Crystals of space group P4_32_12 and their mean nearest-neighbour distance and band gap

Below are 8 crystals of space group P4_32_12 with their mean nearest-neighbour distance and band gap. The values come from calculations with r2SCAN, run in VASP 6.6.1. The mean atomic mass is not a calculated result. It follows from the formula.

```
crystal	mean nearest-neighbour distance (Å)	mean atomic mass (u)	band gap (eV)
Si	2.3650	28	1.44
CdP2	2.2939	58	1.68
Cu2S	2.2725	53	0.90
Na2Zn2O3	2.0389	32	1.82
GeO2	1.7638	35	3.94
SiO2	1.6122	20	6.34
C	1.5706	12	5.34
CO2	1.3729	15	7.36
```

The band gap and the mean nearest-neighbour distance tend to move in opposite directions. A larger band gap mostly goes with a smaller mean nearest-neighbour distance. Si is an exception. Its band gap is larger than that of Cu2S (1.44 eV against 0.90 eV). But its mean nearest-neighbour distance is larger: 2.3650 Å against 2.2725 Å. The mean band gap is 4.87 eV for the crystals that contain oxygen. There are 4 of them. The mean for all other crystals is 2.34 eV. The largest value of the band gap is 7.36 eV, for CO2. The smallest is 0.90 eV, for Cu2S.